## Computed distance to the site's neighbours, change in volume per atom and substitution energy for point defects in crystals that contain carbon

The distance to the site's neighbours, change in volume per atom and substitution energy in this table came from SevenNet-0 calculations run in SevenNet 0.13.0, one for each of the 9 point defects in crystals that contain carbon.

```
crystal,crystal structure,defect,mean distance to neighbours (Å),change in volume (%),substitution energy (eV)
SiC,I-4m2,"Al-doped, +0.5% biaxial strain in the (001) plane, cell of 32 atoms",1.9910,0.649,0.74
TaNb5C6,R32,"S-doped, cell of 24 atoms",2.3864,3.519,-0.07
LiMoC2,R-3m,"W-doped, cell of 28 atoms",2.1246,0.195,0.17
Ta6C2N,P312,"Se-doped, cell of 27 atoms",2.4814,4.563,1.97
In2CS,P3m1,"Ti-doped, +1% biaxial strain in the (0001) plane, cell of 36 atoms",1.8583,-0.665,-1.96
LaC2,I4/mmm,"N-doped, cell of 24 atoms",1.3289,-0.719,-1.33
B13C2,R-3m,"O-doped, cell of 60 atoms",2.0300,0.295,0.19
HfC,I4/mmm,"F-doped, +1% biaxial strain in the (001) plane, cell of 32 atoms",2.4452,-0.008,-2.78
Zr2Hf2CN3,R3m,"B-doped, cell of 32 atoms",2.3434,1.145,1.97
```

There was a rough trend: a larger change in volume per atom tended to come with a larger distance to the site's neighbours. Al-doped SiC and F-doped HfC were among the cases that broke the trend. With 0.649 %, Al-doped SiC had a change in volume per atom that was larger than the −0.008 % of F-doped HfC, and still its distance to the site's neighbours of 1.9910 Å was smaller than the 2.4452 Å of F-doped HfC.

All defects were taken as neutral, with energies referred to atoms exchanged with the pure elements.